**Table of net spin moment per atom, band gap and mean nearest-neighbour distance for crystals that contain scandium**

Table lists 6 crystals that contain scandium with net spin moment per atom, band gap and mean nearest-neighbour distance, calculated with PBEsol in VASP 6.6.1. Measured band gaps are usually larger than those from PBEsol.

```
crystal        structure  net moment per atom (μB)  band gap (eV)  mean nearest-neighbour distance (Å)
ScVAs2              R-3m                      0.39          0.000                               2.5733
ScFeBi2O6           C2/m                      0.28          0.000                               2.0030
Sc2TaNbFe2Ru2       Pma2                      0.03          0.000                               2.6463
SrCaScIrO6         F-43m                      0.00          0.000                               2.1194
Sc2MnS3             Immm                      0.69          0.000                               2.5370
Sc2FeBiO6             Cm                      0.50          1.068                               1.9344
```

Sc2TaNbFe2Ru2 has the largest mean nearest-neighbour distance in the table, 2.6463 Å. Sc2FeBiO6 has the smallest, 1.9344 Å. Crystals with a larger mean nearest-neighbour distance mostly have a smaller band gap.